Maximum gap near the Fermi level, distance to the site's neighbours and change in volume per atom of point defects in crystals that contain oxygen

The table below gives maximum gap near the Fermi level, distance to the site's neighbours and change in volume per atom for 14 point defects in crystals that contain oxygen. All values were obtained from PBEsol calculations carried out in Quantum ESPRESSO.

| crystal | crystal structure | defect | max. gap near the Fermi level (eV) | mean distance to neighbours (Å) | change in volume (%) |
|---|---|---|---|---|---|
| LaAuO2 | P6_3/mmc | 12.5% Cd | 2.424 | 2.372 | -1.52 |
| Mg4ZnO5 | R-3m | 6.67% F | 2.755 | 2.271 | 2.83 |
| MgZnIn4O8 | F-43m | 3.12% F | 1.433 | 2.326 | 1.14 |
| SrTiO3 | I4/mcm | Cu-doped, cell of 40 atoms | 1.278 | 1.944 | -0.57 |
| Sc2Si2O7 | C2/m | 25% Mg | 4.443 | 2.126 | 0.09 |
| Zn3GaInO6 | R3m | 5.56% F | 0.700 | 2.294 | 1.79 |
| AlCuO2 | P6_3/mmc | 25% Pb | 0.465 | 2.308 | 12.11 |
| ZrO2 | P4_2/nmc | Bi-doped, cell of 24 atoms | 2.977 | 2.209 | 3.22 |
| BaZnSO | Cmcm | 25% In | 1.440 | 2.128 | 4.61 |
| Si2N2O | Cmc2_1 | S-doped, cell of 30 atoms | 2.752 | 2.229 | 2.58 |
| TaAlO4 | Cmmm | W-doped, cell of 24 atoms | 1.068 | 1.964 | -0.86 |
| PbTiO3 | P4mm | 16.7% Sc | 1.911 | 2.045 | 2.33 |
| AlAgO2 | P6_3/mmc | 6.25% S | 1.501 | 2.245 | 4.03 |
| Sr3Ti2O7 | I4/mmm | Ca-doped, cell of 48 atoms | 1.932 | 2.726 | -0.43 |

The change in volume per atom does not follow the distance to the site's neighbours in any evident way here.